**Table of change in volume per atom, substitution energy and distance to the site's neighbours for boron-doped crystals**

Below, the change in volume per atom, substitution energy and distance to the site's neighbours are listed for 8 boron-doped crystals. These values were obtained from calculations with r2SCAN+D3(BJ) in the unnamed code.

```
crystal     crystal structure                     defect  change in volume (%)  substitution energy (eV)  mean distance to neighbours (Å)
Mg2SiSnO6                  R3  B-doped, cell of 40 atoms                 1.266                      4.60                            2.170
SnSe2               CdI2 type  B-doped, cell of 27 atoms                 0.391                      2.77                            2.530
GeN2                     Pa-3  B-doped, cell of 24 atoms                 3.057                      2.04                            1.409
LiNbO3                    R3c  B-doped, cell of 40 atoms                −1.218                      3.22                            2.151
InSe                    P-6m2  B-doped, cell of 32 atoms                −1.325                      4.83                            2.271
ZrHf3Nb4N8              P-6m2  B-doped, cell of 32 atoms                 0.959                      2.19                            2.240
Ge3N4                    P31c  B-doped, cell of 28 atoms                −4.035                      0.77                            1.604
Sb2Te3                   R-3m  B-doped, cell of 35 atoms                −0.246                      1.85                            3.151
```

When the crystals are compared by substitution energy and by distance to the site's neighbours, no clear connection between the two is found. For the 3 crystals that contain nitrogen, the mean distance to the site's neighbours is 1.751 Å. For the remaining ones, it is 2.455 Å. Of all crystals listed, B-doped Sb2Te3 has the largest distance to the site's neighbours, at 3.151 Å, and B-doped GeN2 the smallest, at 1.409 Å.

The defects are taken as neutral, and their energies refer to atoms exchanged with the pure elements.